Let's look at 6 iridium vacancies in crystals that contain oxygen. We use the unnamed code with r2SCAN to calculate their outward shift of the neighbours, maximum shift of a host atom and density of states near the Fermi level, and the table sums them up.

```
crystal    crystal structure                        defect  mean outward shift of neighbours (Å)  max. shift of a host atom (Å)  DOS within 0.4 eV of the Fermi level (states/eV per atom)
BaIr2O6                P-31m  Ir vacancy, cell of 26 atoms                                 0.346                           0.44                                                      0.555
SrCaIr3O8                R3m  Ir vacancy, cell of 25 atoms                                 0.273                           0.40                                                      0.591
IrBiO4                  C2/c  Ir vacancy, cell of 35 atoms                                 0.144                           0.33                                                      0.471
TiIr2WO8                Immm  Ir vacancy, cell of 23 atoms                                 0.170                           0.26                                                      0.346
IrWO4                 I4_1md  Ir vacancy, cell of 23 atoms                                 0.116                           0.20                                                      0.219
IrO2                P4_2/mnm  Ir vacancy, cell of 23 atoms                                 0.107                           0.15                                                      0.514
```

The maximum shift of a host atom runs from 0.15 Å for the Ir vacancy in IrO2 up to 0.44 Å for the Ir vacancy in BaIr2O6. The table shows a clear tendency. Crystals whose outward shift of the neighbours is larger mostly have a maximum shift of a host atom that is larger too. Take the Ir vacancy in TiIr2WO8 and the Ir vacancy in IrBiO4. The outward shift of the neighbours of the Ir vacancy in TiIr2WO8 is larger, 0.170 Å against 0.144 Å, but its maximum shift of a host atom, 0.26 Å, is smaller than that of the Ir vacancy in IrBiO4, 0.33 Å.